Calculations with TPSS in VASP give the minimum direct gaps shown here. The set holds 9 crystals of space group Pmm2. Before these calculations, the crystal structures had been relaxed with another method, PBEsol. Mean atomic mass needs no calculation. The formula alone gives it.

```
crystal    mean atomic mass (u)  minimum direct gap (eV)
Si3Ge5                    55.93                    0.629
Sr2ScNbO6                 40.91                    1.631
Mg2ZrGeO6                 30.85                    3.023
CsGaSO                    62.67                    0.720
AlGaSbAs                  73.35                    0.440
Sr2NbBiO6                 57.31                    2.146
Sr2LaNbO6                 50.30                    2.875
SrZnAsI                   88.71                    1.600
Mg2ZrTiO6                 28.37                    3.200
```

Of all the crystals here, Mg2ZrTiO6 has the largest minimum direct gap. Its value is 3.200 eV. The smallest minimum direct gap is that of AlGaSbAs, 0.440 eV. Minimum direct gap and mean atomic mass tend to move in opposite directions. Where the minimum direct gap is larger, the mean atomic mass is mostly lower. Not every crystal fits. SrZnAsI has a larger minimum direct gap than Si3Ge5 (1.600 eV against 0.629 eV), but a higher mean atomic mass (88.71 u against 55.93 u). The 6 crystals that contain oxygen have a mean minimum direct gap of 2.266 eV. The others average 0.890 eV.